The table below lists the density and volume per atom of 9 crystals that contain phosphorus, calculated with PBEsol in VASP 6.6.1. The mean atomic mass requires no calculation, since it is determined by the formula alone.

| crystal | structure | density (g/cm³) | mean atomic mass (u) | volume per atom (Å³) |
|---|---|---|---|---|
| Al8B4P9N3 | P1 | 2.686 | 24.16 | 14.94 |
| TcP2 | fluorite | 5.834 | 52.98 | 15.08 |
| LiTi2P3 | Cmmm | 3.383 | 32.60 | 16.00 |
| Zn2AsP3 | P-3m1 | 5.152 | 49.77 | 16.04 |
| Zr2P3S | P4mm | 5.182 | 51.24 | 16.42 |
| Tl2SbP3 | R-3m | 8.139 | 103.91 | 21.20 |
| Ga2AsP | Cm | 4.717 | 61.34 | 21.59 |
| ZnSnP2 | I-42d | 4.578 | 61.51 | 22.31 |
| InP | I4/mmm | 5.202 | 72.90 | 23.27 |

In general, a higher mean atomic mass goes with a higher density, although the trend is not strict. The trend does not hold for ZnSnP2 and Zr2P3S. Although the mean atomic mass of ZnSnP2 is higher, at 61.51 u compared with 51.24 u, its density is lower: 4.578 g/cm³ against 5.182 g/cm³. ZnSnP2 has heavier atoms than Zr2P3S, yet it is less dense. Its volume per atom is 22.31 Å³ against 16.42 Å³, and this accounts for the difference. Among these crystals, Tl2SbP3 has the highest density, at 8.139 g/cm³, and Al8B4P9N3 the lowest, at 2.686 g/cm³.